## Results for crystals that contain gallium: effective hole masses

I computed the effective hole masses for 9 crystals that contain gallium with PBEsol, using the unnamed code, and collect the results in the following table. I obtained the mean atomic mass from the formula of each crystal, not from the calculations.

| crystal | structure | mean atomic mass (u) | hole mass (mₑ) |
|---|---|---|---|
| YAlGaN3 | P3m1 | 37.9 | 0.55 |
| Ga2AsP | P2_1/m | 61.3 | 0.16 |
| Al5GaIn2As8 | I-4m2 | 64.6 | 0.17 |
| GaCuS2 | I-42d | 49.3 | 0.32 |
| Al2GaB2P5 | R3m | 30.0 | 0.32 |
| AlGa4InN6 | R3 | 42.1 | 0.43 |
| AlGa3In2N6 | P1 | 45.8 | 0.40 |
| NaMgGaO3 | C2/c | 27.5 | 2.27 |
| Al2GaAsP2 | Imm2 | 43.4 | 0.27 |

The effective hole mass and the mean atomic mass tend to move in opposite directions: where the effective hole mass is larger, the mean atomic mass is mostly lower. Not every pair follows this. For AlGa4InN6 the effective hole mass is 0.43 mₑ and for Al2GaB2P5 it is 0.32 mₑ, so AlGa4InN6 has the larger effective hole mass, yet the mean atomic mass of AlGa4InN6, 42.1 u, is higher than that of Al2GaB2P5, 30.0 u. Among these crystals, the effective hole mass of NaMgGaO3 is largest, at 2.27 mₑ, while that of Ga2AsP is smallest, at 0.16 mₑ. The mean effective hole mass is 0.36 mₑ among the 6 crystals that contain aluminium and 0.92 mₑ among the others.